This table gives the formation energy and mean nearest-neighbour distance of 8 crystals of space group P-6m2 that contain sulfur. The figures were calculated, using PBE+D3(BJ) within VASP. The mean atomic mass is simply read off from the formula of each crystal, not obtained from the calculations.

| crystal | formation energy (eV/atom) | mean atomic mass (u) | mean nearest-neighbour distance (Å) |
|---|---|---|---|
| CoCuS2 | -0.186 | 46.6 | 2.1533 |
| VSeS | -0.830 | 54.0 | 2.4090 |
| ZrHfS4 | -1.476 | 66.3 | 2.5652 |
| NbSeS | -0.998 | 68.0 | 2.5182 |
| Nb2Se3S | -0.923 | 75.8 | 2.5509 |
| Re2SeS3 | -0.313 | 91.3 | 2.4169 |
| TaSeS | -0.982 | 97.3 | 2.5324 |
| TaPt3Te2S6 | -0.237 | 101.1 | 2.5183 |

There is a tendency, rather than a strict rule, for a larger mean nearest-neighbour distance to accompany a lower formation energy. Compare Nb2Se3S with NbSeS. The mean nearest-neighbour distance is 2.5509 Å for Nb2Se3S and 2.5182 Å for NbSeS, so Nb2Se3S has the larger mean nearest-neighbour distance, but its formation energy is higher: -0.923 eV/atom against -0.998 eV/atom. Of the crystals listed, CoCuS2 has the highest formation energy (-0.186 eV/atom) and ZrHfS4 the lowest (-1.476 eV/atom).